## A look at degree of spin polarisation near the Fermi level and mean nearest-neighbour distance in crystals of two elements

Calculations with PBEsol, run in Quantum ESPRESSO 7.5, supplied the degree of spin polarisation near the Fermi level and mean nearest-neighbour distance of the 11 crystals of two elements collected in the table below. One column stands apart: the mean atomic mass is read off the formula, not obtained from the calculations.

| crystal | mean atomic mass (u) | degree of spin polarisation (%) | mean nearest-neighbour distance (Å) |
|---|---|---|---|
| VPb2 (P6_222) | 155 | 16 | 2.96 |
| Rh3Ru5 (Im-3m) | 102 | 6 | 2.62 |
| ZrMn2 (cubic Laves) | 67 | 37 | 2.59 |
| Co3Au (Cu3Au type) | 93 | 75 | 2.58 |
| CoTe2 (Pnnm) | 105 | 5 | 2.55 |
| Mn3Pt (Cu3Au type) | 90 | 16 | 2.54 |
| Co4Ir (I4/mmm) | 86 | 36 | 2.46 |
| FeCo3 (R-3m) | 58 | 60 | 2.45 |
| CoNi2 (P-3m1) | 59 | 74 | 2.44 |
| MnFe6 (C2/m) | 56 | 51 | 2.41 |
| Mn3Ge (Pm-3n) | 59 | 42 | 2.30 |

CoTe2 has the lowest degree of spin polarisation near the Fermi level in the table (5 %), and Co3Au the highest (75 %). The degree of spin polarisation near the Fermi level and the mean atomic mass tend to pull in opposite directions: where the degree of spin polarisation near the Fermi level is higher, the mean atomic mass is usually lower. The trend does not always hold. Co3Au has a higher degree of spin polarisation near the Fermi level than Mn3Ge (75 % against 42 %), yet its mean atomic mass is higher: 93 u compared with 59 u. The same kind of departure appears for CoNi2 and MnFe6. Here CoNi2 is the crystal with the higher degree of spin polarisation near the Fermi level, at 74 % rather than 51 %, but its mean atomic mass, 59 u, is higher than the 56 u of MnFe6. Taken as a group, the 5 crystals that contain cobalt reach an average degree of spin polarisation near the Fermi level of 50 %, whereas the rest average 28 %.